**Results for crystals of three elements: elastic constant C12 and formation energy**

This table gathers calculated values of the elastic constant C12 and formation energy for 12 crystals of three elements. All of them come from PET-OMat-S calculations run in UPET.

| crystal | structure | C12 (GPa) | formation energy (eV/atom) |
|---|---|---|---|
| SrPbP | P-6m2 | 87.7 | −0.421 |
| B2PN | R3m | 83.3 | −0.305 |
| Cu3SbTe4 | Pm-3m | 32.5 | 0.194 |
| NiAgIr2 | P4/mmm | 196.6 | 0.406 |
| Au2PdSn | Heusler | 109.8 | −0.162 |
| VGaSb | P3_112 | 62.5 | −0.002 |
| GaAuTe2 | R3m | 44.9 | −0.195 |
| MnZnGe | P4/nmm | 92.8 | −0.096 |
| HfCdN2 | I4_1/amd | 163.8 | −0.762 |
| Ta2VC3 | I4/mmm | 223.0 | −0.562 |
| SiC5N8 | R-3m | 274.2 | 0.949 |
| Mg5TeSe4 | I-4m2 | 24.3 | −1.166 |

The formation energy gives little indication of the elastic constant C12 here, since the two do not follow each other in any clear way. Of the crystals in the table, SiC5N8 has the highest formation energy, at 0.949 eV/atom, and Mg5TeSe4 the lowest formation energy, at −1.166 eV/atom.